Here you will find calculated values of the mean nearest-neighbour distance and transverse speed of sound for 10 crystals of four elements. The calculations were done with MACE-MPA-0 in MACE 0.3.16.

| crystal | mean nearest-neighbour distance (Å) | transverse speed of sound (km/s) |
|---|---|---|
| Li2AlInTe4 (I-4) | 2.70 | 1.706 |
| Mg2SiGeAs4 (I-4) | 2.46 | 2.425 |
| Sc2Zn4FeGe2 (I4/mmm) | 2.59 | 2.644 |
| CoNi2Si4Ge2 (Imm2) | 2.36 | 2.913 |
| Sc2TaNbO8 (P1) | 1.96 | 3.515 |
| HfTi2CrN4 (Pmmm) | 2.09 | 3.555 |
| Zn2Al3InO8 (Cm) | 1.93 | 3.770 |
| ScAl2InN4 (I-4) | 1.97 | 3.907 |
| Ti2AlCuO6 (R3) | 1.91 | 4.023 |
| Sc2AlInN4 (P2/m) | 2.19 | 4.794 |

Of all crystals in the table, Sc2AlInN4 has the highest transverse speed of sound (4.794 km/s) and Li2AlInTe4 the lowest (1.706 km/s). Looking at the mean nearest-neighbour distance and the transverse speed of sound side by side, one tends to fall as the other rises. Not every pair follows the trend. Sc2AlInN4, whose mean nearest-neighbour distance is larger than that of Sc2TaNbO8 (2.19 Å versus 1.96 Å), has a transverse speed of sound of 4.794 km/s, which is higher than the 3.515 km/s found for Sc2TaNbO8.